The density of states near the Fermi level and formation energy of 13 crystals of space group R3m were computed with PBEsol in Quantum ESPRESSO. The table collects the results. The mean atomic mass needs no calculation. It follows from the formula. Some of these crystals exist only on paper. The calculations do not show whether all of them can be made.

```json
[
  {"crystal": "Ga4InSb4P", "mean atomic mass (u)": 91.17, "DOS within 0.2 eV of the Fermi level (states/eV per atom)": 0.07, "formation energy (eV/atom)": -0.0907},
  {"crystal": "HfTiTa2Si4", "mean atomic mass (u)": 87.57, "DOS within 0.2 eV of the Fermi level (states/eV per atom)": 0.59, "formation energy (eV/atom)": -0.3194},
  {"crystal": "SiGe5Sn4", "mean atomic mass (u)": 86.61, "DOS within 0.2 eV of the Fermi level (states/eV per atom)": 0.11, "formation energy (eV/atom)": 0.0965},
  {"crystal": "CuGe4Te2Se3", "mean atomic mass (u)": 84.62, "DOS within 0.2 eV of the Fermi level (states/eV per atom)": 0.44, "formation energy (eV/atom)": -0.1270},
  {"crystal": "Ni3Cu3Sn2", "mean atomic mass (u)": 75.52, "DOS within 0.2 eV of the Fermi level (states/eV per atom)": 0.45, "formation energy (eV/atom)": -0.0683},
  {"crystal": "SiGe2Sn", "mean atomic mass (u)": 73.01, "DOS within 0.2 eV of the Fermi level (states/eV per atom)": 0.06, "formation energy (eV/atom)": 0.0791},
  {"crystal": "Cd2Cu3Se2S3", "mean atomic mass (u)": 66.96, "DOS within 0.2 eV of the Fermi level (states/eV per atom)": 0.58, "formation energy (eV/atom)": -0.2843},
  {"crystal": "HfTiNb2Si4", "mean atomic mass (u)": 65.56, "DOS within 0.2 eV of the Fermi level (states/eV per atom)": 0.63, "formation energy (eV/atom)": -0.4044},
  {"crystal": "Si4Ge5Sn", "mean atomic mass (u)": 59.42, "DOS within 0.2 eV of the Fermi level (states/eV per atom)": 0.07, "formation energy (eV/atom)": 0.0561},
  {"crystal": "Al3Sb2AsP4", "mean atomic mass (u)": 52.33, "DOS within 0.2 eV of the Fermi level (states/eV per atom)": 0.25, "formation energy (eV/atom)": -0.0886},
  {"crystal": "Li4ZnIn2Co", "mean atomic mass (u)": 47.71, "DOS within 0.2 eV of the Fermi level (states/eV per atom)": 0.45, "formation energy (eV/atom)": -0.1371},
  {"crystal": "AlB4As5", "mean atomic mass (u)": 44.48, "DOS within 0.2 eV of the Fermi level (states/eV per atom)": 0.09, "formation energy (eV/atom)": 0.0220},
  {"crystal": "Ti3Nb2CN4", "mean atomic mass (u)": 39.75, "DOS within 0.2 eV of the Fermi level (states/eV per atom)": 0.36, "formation energy (eV/atom)": -1.4775}
]
```

In general, a higher density of states near the Fermi level goes with a lower formation energy, with some exceptions. Cd2Cu3Se2S3 and Ti3Nb2CN4 go against this tendency. The density of states near the Fermi level of Cd2Cu3Se2S3 is higher (0.58 states/eV per atom against 0.36 states/eV per atom), yet its formation energy is higher (-0.2843 eV/atom against -1.4775 eV/atom). The mean density of states near the Fermi level is 0.53 states/eV per atom over the 3 crystals that contain titanium and 0.26 states/eV per atom over the remaining ones.